The table below lists the change in volume per atom and maximum gap near the Fermi level of 7 point defects in crystals that contain rhenium, calculated with PBEsol in VASP.

```
crystal,crystal structure,defect,change in volume (%),max. gap near the Fermi level (eV)
AgReO4,I4_1/a,"Tc-doped, cell of 24 atoms",-0.88,1.661
Cs2ReCl6,Fm-3m,"S-doped, cell of 36 atoms",-0.47,0.512
RbReO4,I4_1/a,"Tc-doped, cell of 24 atoms",-0.41,3.792
Re2MoSe4,P1,"W-doped, cell of 28 atoms",-0.09,0.866
NaReO4,I4_1/a,6.25% N,-0.04,2.292
ReSeS,F-43m,"As-doped, cell of 24 atoms",0.41,0.342
CsReO4,I4_1/amd,"W-doped, cell of 24 atoms",0.48,3.965
```

No clear connection between the maximum gap near the Fermi level and the change in volume per atom can be seen among these crystals. The 4 crystals that contain oxygen have a mean maximum gap near the Fermi level of 2.927 eV, and the others one of 0.573 eV.